Calculations with PBEsol in VASP gave formation energy, band gap and density for 15 crystals of space group P3m1 that contain sulfur. The table collects the results. The mean atomic mass is not a calculated result. It follows from the formula.

| crystal | formation energy (eV/atom) | mean atomic mass (u) | band gap (eV) | density (g/cm³) |
|---|---|---|---|---|
| Mg3CdS4 | -1.2160 | 39 | 2.21 | 2.818 |
| Mg3Cd5SeS7 | -0.9043 | 59 | 1.11 | 3.996 |
| MgZn2Cd3S6 | -0.7903 | 57 | 1.37 | 4.209 |
| MgZn7Se2S6 | -0.8394 | 52 | 1.52 | 4.229 |
| Zn6BeHgS8 | -0.7296 | 54 | 1.21 | 4.617 |
| MgCu7Se2S6 | -0.3094 | 51 | 0.00 | 4.675 |
| Be3HgSeS3 | -0.6909 | 50 | 1.14 | 4.838 |
| MgCd2HgS4 | -0.7044 | 72 | 0.75 | 4.913 |
| Zn4Hg2SeS5 | -0.5527 | 75 | 0.00 | 5.755 |
| Y2Nb2SeSN4 | -1.4615 | 53 | 0.00 | 5.909 |
| Cd3Hg5S8 | -0.3399 | 100 | 0.00 | 6.561 |
| GePb2Te2S | -0.2958 | 129 | 0.47 | 7.589 |
| Hg4TeSeS2 | -0.1414 | 134 | 0.00 | 7.797 |
| HgPb2SeS2 | -0.3724 | 126 | 0.18 | 8.497 |
| HfTiSO | -1.9489 | 69 | 0.00 | 8.777 |

For Zn6BeHgS8 the density is 4.617 g/cm³, close to the 4.675 g/cm³ of MgCu7Se2S6. The band gap of Zn6BeHgS8, 1.21 eV, differs clearly from the 0.00 eV of MgCu7Se2S6. In most pairs of crystals, the one with the higher density has the smaller band gap. Compare GePb2Te2S with MgCu7Se2S6. The density of GePb2Te2S is higher: 7.589 g/cm³ against 4.675 g/cm³. The band gap of GePb2Te2S is larger: 0.47 eV against 0.00 eV. These results say nothing about whether each crystal can be synthesized. Some of the crystals exist only on paper.